This table collects the density of states near the Fermi level and work function of 12 films with (001) faces. The values come from LDA calculations carried out in SIESTA. Relaxation of the structures was done separately, with PBE, before the present calculations.

\begin{tabular}{lrrrr}
\hline
crystal & crystal structure & film & DOS within 0.2 eV of the Fermi level (states/eV per atom) & work function (eV) \\
\hline
NiBi2(001) & C2/m & 5.5 Å & 0.53 & 4.2 \\
Nb3Mo4(001) & C2/m & 14.2 Å & 0.79 & 3.4 \\
PtSb2(001) & Pa-3 & 9.8 Å & 0.37 & 4.9 \\
TaW2Si6(001) & Fmmm & 13.8 Å & 0.48 & 4.5 \\
ZrTi2N3(001) & Immm & 18.6 Å & 0.43 & 3.4 \\
TiB(001) & Pnma & 9.1 Å & 0.75 & 3.5 \\
TiSe(001) & Pnma & 12.5 Å & 1.21 & 4.2 \\
TiGe2(001) & Fddd & 8.8 Å & 0.95 & 4.2 \\
Ti6CN5(001) & Cmmm & 19.2 Å & 0.38 & 3.2 \\
W2MoSi6(001) & Immm & 9.7 Å & 0.51 & 4.9 \\
ZrC(001) & rock salt & 14.1 Å & 0.14 & 4.2 \\
Ni3Cu2Sn2(001) & C2/m & 14.5 Å & 0.65 & 4.3 \\
\hline
\end{tabular}

Sorting by density of states near the Fermi level gives no consistent order in work function. At the two ends of the range in density of states near the Fermi level stand TiSe(001), with 1.21 states/eV per atom, and ZrC(001), with 0.14 states/eV per atom.